Results for films with (110) faces: surface energy, mean nearest-neighbour distance and work function

Using CP2K, PBE calculations were carried out for 15 films with (110) faces. The table holds their calculated surface energy, mean nearest-neighbour distance and work function.

```
crystal        crystal structure    film  surface energy (J/m²)  mean nearest-neighbour distance (Å)  work function (eV)
HfN(110)               rock salt   6.4 Å                   2.81                                2.185               3.436
V2N(110)                I4_1/amd   4.2 Å                   2.73                                1.901               3.703
TaNbC2(110)               P4/mmm  11.1 Å                   1.59                                2.176               3.721
LiPd(110)              CsCl type   8.3 Å                   1.01                                2.574               3.870
ScInN2(110)               P4/mmm   9.1 Å                   0.86                                2.235               3.918
TaAs(110)                 I4_1md   6.1 Å                   1.85                                2.591               4.144
TiAl(110)                 P4/mmm  14.0 Å                   1.66                                2.802               4.166
PbS(110)               rock salt   6.4 Å                   0.60                                2.938               4.241
Al4Ni(110)                  I4/m   8.6 Å                   0.69                                2.474               4.278
Ru(110)                      fcc   6.7 Å                   2.82                                2.574               4.441
Nb(110)                      bcc  18.7 Å                   2.05                                2.829               4.583
W(110)                       bcc  11.2 Å                   3.36                                2.698               4.754
Ta(110)                      bcc   9.3 Å                   2.44                                2.780               4.974
Co2NiSi6(110)               Immm   9.2 Å                   1.39                                2.306               5.201
WO2(110)                P4_2/mnm   3.5 Å                   1.41                                1.963               5.659
```

No clear relation between the surface energy and the mean nearest-neighbour distance appeared in this table.